For each of 12 crystals that contain copper, the table gives mean nearest-neighbour distance and Debye temperature. The values come from calculations with PBEsol, carried out in VASP.

| crystal | mean nearest-neighbour distance (Å) | elastic Debye temperature (K) |
|---|---|---|
| Cu2AgPt (Pmm2) | 2.63 | 258.90 |
| CuIr3 (Cu3Au type) | 2.68 | 356.73 |
| ZnBe2Cu3 (P-3m1) | 2.34 | 433.54 |
| SrHfCu10 (P6/mmm) | 2.52 | 316.99 |
| AlNiCu2 (P2/m) | 2.48 | 375.68 |
| Ga2CuPS2 (I-4m2) | 2.30 | 383.48 |
| Cu3SbTe4 (I-42m) | 2.57 | 189.68 |
| Ti2AlCu (P4/mmm) | 2.71 | 472.17 |
| CuBr (wurtzite) | 2.41 | 184.24 |
| Nb2AlCu (Pmmm) | 2.71 | 373.09 |
| KCuO (I4/mmm) | 2.11 | 258.09 |
| ZnCu (NiAs type) | 2.57 | 340.77 |

Of all entries, Ti2AlCu has the highest Debye temperature, 472.17 K, and CuBr the lowest Debye temperature, 184.24 K. Sorting the entries by mean nearest-neighbour distance does not bring the Debye temperature into any clear order. The 3 crystals that contain aluminium have a mean Debye temperature of 406.98 K, the remaining ones a mean of 302.49 K.